**Films that contain sulfur compared by ionisation energy and band gap**

Values for ionisation energy and band gap of 10 films that contain sulfur come from PBEsol calculations run in SIESTA. Geometries come from an earlier relaxation with r2SCAN.

```
crystal,crystal structure,film,ionisation energy (eV),band gap (eV)
Li2GePbS4(100),I-42m,13.0 Å,6.1,1.911
Cd5SeS4(11-20),R3m,4.2 Å,6.0,2.321
MgZn4SeS4(11-20),R3m,3.9 Å,5.9,3.159
BaZrS3(100),Pnma,14.2 Å,5.8,1.147
Cd5TeSe2S2(100),I-4m2,8.6 Å,5.5,1.294
CdHgTeS(11-20),R3m,8.9 Å,5.4,1.268
MgPbSeS(11-20),P-6m2,9.9 Å,5.2,1.070
CuSbS2(100),Pnma,15.0 Å,5.0,0.223
Cu2S(001),P4_32_12,10.4 Å,4.6,1.143
Pb2SeS(100),P4/nmm,8.6 Å,4.5,1.105
```

Crystals with a larger band gap mostly have a higher ionisation energy too. MgZn4SeS4(11-20) breaks the pattern relative to Li2GePbS4(100), with a larger band gap (3.159 eV vs 1.911 eV) but a lower ionisation energy (5.9 eV vs 6.1 eV). BaZrS3(100) and Cu2S(001) have nearly the same band gap (1.147 eV, 1.143 eV) but clearly different ionisation energy: 5.8 eV vs 4.6 eV. Li2GePbS4(100) has the highest ionisation energy (6.1 eV), Pb2SeS(100) the lowest (4.5 eV).